For 14 point defects in crystals that contain titanium, the table gives the maximum gap near the Fermi level and maximum atomic spin moment as calculated with r2SCAN in VASP 6.6.1.

<table>
<tr><th>crystal</th><th>crystal structure</th><th>defect</th><th>max. gap near the Fermi level (eV)</th><th>max. spin moment of an atom (μB)</th></tr>
<tr><td>Hf3Ti3N4O6</td><td>Amm2</td><td>P-doped, cell of 48 atoms</td><td>0.724</td><td>0.368</td></tr>
<tr><td>Ti2N2O</td><td>Cc</td><td>8.33% C</td><td>0.795</td><td>0.317</td></tr>
<tr><td>Ti4Bi2O11</td><td>C2/m</td><td>Ge-doped, cell of 51 atoms</td><td>1.407</td><td>0.347</td></tr>
<tr><td>TiNiO3</td><td>R-3</td><td>25% Cu</td><td>1.470</td><td>1.655</td></tr>
<tr><td>Ti5SiN8</td><td>I-4</td><td>Ga-doped, cell of 28 atoms</td><td>1.545</td><td>0.069</td></tr>
<tr><td>Hf2TiVO8</td><td>Cm</td><td>V-on-Hf antisite (site 2 of 2), cell of 36 atoms</td><td>1.645</td><td>1.033</td></tr>
<tr><td>SrTiO3</td><td>cubic perovskite</td><td>Mg-doped, cell of 35 atoms</td><td>2.620</td><td>0.099</td></tr>
<tr><td>ZrHfTi2O8</td><td>Cm</td><td>Al-doped, cell of 36 atoms</td><td>2.891</td><td>0.234</td></tr>
<tr><td>La2Ti2O7</td><td>Cmc2_1</td><td>Nb-doped, cell of 44 atoms</td><td>2.974</td><td>0.242</td></tr>
<tr><td>Mg2TiGeO6</td><td>R3</td><td>Ti-on-Mg antisite (site 2 of 2), cell of 40 atoms</td><td>3.183</td><td>0.848</td></tr>
<tr><td>Sr2Ti3O8</td><td>C2/m</td><td>Ta-doped, cell of 26 atoms</td><td>3.187</td><td>0.525</td></tr>
<tr><td>TiZnO3</td><td>R-3</td><td>In-doped, cell of 40 atoms</td><td>3.309</td><td>0.374</td></tr>
<tr><td>CaTiGeO5</td><td>C2/c</td><td>Ta-doped, cell of 32 atoms</td><td>3.316</td><td>0.435</td></tr>
<tr><td>Sc2Ti2O7</td><td>C2/m</td><td>16.7% Mg</td><td>3.935</td><td>0.140</td></tr>
</table>

In this table, the maximum gap near the Fermi level and the maximum atomic spin moment are not related in any clear way. With 1.655 μB, TiNiO3 with 25% Cu has the largest maximum atomic spin moment of all, while the maximum atomic spin moment of Ga-doped Ti5SiN8, 0.069 μB, is the smallest in the table.